### The maximum atomic spin moment and maximum gap near the Fermi level of point defects in crystals that contain oxygen

We computed the maximum atomic spin moment and maximum gap near the Fermi level of 10 point defects in crystals that contain oxygen at the optB88-vdW level in VASP 6.6.1, and the table gathers the values. We used structures that had previously been relaxed with r2SCAN.

<table>
<tr><th>crystal</th><th>crystal structure</th><th>defect</th><th>max. spin moment of an atom (μB)</th><th>max. gap near the Fermi level (eV)</th></tr>
<tr><td>LaNbO4</td><td>I4_1/a</td><td>Hf-doped, cell of 48 atoms</td><td>0.10</td><td>4.0</td></tr>
<tr><td>LaYAl2O6</td><td>R32</td><td>Zr-doped, cell of 40 atoms</td><td>0.63</td><td>3.9</td></tr>
<tr><td>CaSiO3</td><td>cubic perovskite</td><td>Bi-doped, cell of 40 atoms</td><td>0.30</td><td>3.4</td></tr>
<tr><td>LaTaSi2O8</td><td>I-4m2</td><td>La vacancy, cell of 47 atoms</td><td>0.23</td><td>3.3</td></tr>
<tr><td>ZrO2</td><td>P4_2/nmc</td><td>Zr vacancy, cell of 23 atoms</td><td>0.60</td><td>3.1</td></tr>
<tr><td>Hf2SiSnO8</td><td>I-4m2</td><td>Sn vacancy, cell of 47 atoms</td><td>0.60</td><td>2.5</td></tr>
<tr><td>Na2PHO4</td><td>P2_1</td><td>Cl-doped, cell of 32 atoms</td><td>0.26</td><td>1.8</td></tr>
<tr><td>TiZnO3</td><td>R3c</td><td>Cu-doped, cell of 40 atoms</td><td>0.58</td><td>1.6</td></tr>
<tr><td>ZnO</td><td>rock salt</td><td>Zn vacancy, cell of 31 atoms</td><td>0.11</td><td>1.1</td></tr>
<tr><td>LiNbO3</td><td>R-3</td><td>Ni-doped, cell of 40 atoms</td><td>1.08</td><td>1.0</td></tr>
</table>

The maximum atomic spin moment ranges from 0.10 μB for Hf-doped LaNbO4 to 1.08 μB for Ni-doped LiNbO3. The maximum gap near the Fermi level and the maximum atomic spin moment do not appear to be related in any systematic way here.